The formation energy, volume per atom and density of 14 crystals of three elements, calculated at the LAK level with VASP 6.6.1, are listed in the table.

| crystal | formation energy (eV/atom) | volume per atom (Å³) | density (g/cm³) |
|---|---|---|---|
| InAuSb2 (P3m1) | -0.0658 | 34.21 | 6.738 |
| Sr3SbN (Pm-3m) | -1.0200 | 28.69 | 4.614 |
| ZrHgN2 (R-3m) | -0.3256 | 14.15 | 9.383 |
| V2WP3 (P-62c) | -0.6593 | 13.96 | 7.505 |
| ZrCdN2 (R-3m) | -0.9024 | 13.37 | 7.190 |
| NbAlFe2 (Heusler) | -0.0359 | 13.14 | 7.317 |
| Zr4BN3 (Pm-3m) | -1.5828 | 12.96 | 6.691 |
| CaZnO2 (I4_1/amd) | -2.4255 | 12.25 | 4.659 |
| Ga3AlN4 (Cm) | -0.9198 | 11.45 | 5.297 |
| HfWN2 (P-6m2) | -0.9376 | 11.15 | 14.534 |
| IrRuO4 (Cmmm) | -1.2264 | 10.93 | 9.048 |
| HfTi2N3 (I4/mmm) | -1.8151 | 10.57 | 8.282 |
| Ti2Nb3N5 (I4/mmm) | -1.3710 | 10.57 | 6.984 |
| NbAlO4 (P-4m2) | -2.8405 | 10.23 | 4.973 |

A higher formation energy is generally accompanied by a larger volume per atom, although the trend is not strict. This tendency is not followed by NbAlFe2 and Sr3SbN. Although the formation energy of NbAlFe2 is higher (-0.0359 eV/atom against -1.0200 eV/atom), its volume per atom of 13.14 Å³ is smaller than the 28.69 Å³ of Sr3SbN. The largest volume per atom is found for InAuSb2 (34.21 Å³), the smallest for NbAlO4 (10.23 Å³).